Below are the elastic constant C33, c-axis phonon-limited electron mobility at 300 K and basal-plane phonon-limited hole mobility at 300 K for 8 crystals of space group P-3m1, calculated with PBEsol as implemented in Quantum ESPRESSO. The mobility also draws on other calculations: HSE06 bands from VASP, and GGA electron–phonon couplings from Quantum ESPRESSO.

```
crystal  C33 (GPa)  c-axis phonon-limited electron mobility at 300 K (cm²/(V s))  basal-plane phonon-limited hole mobility at 300 K (cm²/(V s))
MgAl2C2     228.34                                                         209.5                                                           21.2
Al2InN3     530.41                                                         518.0                                                           29.5
MgB2C2      330.04                                                         257.3                                                           40.8
AlGa2N3     565.10                                                         643.1                                                           52.0
AlIn2N3     423.61                                                        1411.4                                                           52.3
Li2ZrN2     204.83                                                          11.0                                                          104.4
ScIn2N3     356.05                                                        1162.2                                                          149.2
Y2AlN3      378.23                                                         449.9                                                          167.2
```

There is a general tendency for the elastic constant C33 to be higher where the c-axis phonon-limited electron mobility at 300 K is higher, with some exceptions. This does not hold for AlIn2N3 and AlGa2N3: the c-axis phonon-limited electron mobility at 300 K of AlIn2N3 is higher (1411.4 cm²/(V s) compared with 643.1 cm²/(V s)), but its elastic constant C33 is lower, 423.61 GPa against 565.10 GPa.

The elastic constant C33 is highest for AlGa2N3, at 565.10 GPa, and lowest for Li2ZrN2, at 204.83 GPa. Averaged over the 5 entries that contain aluminium, the elastic constant C33 is 425.14 GPa, while the remaining crystals average 296.97 GPa.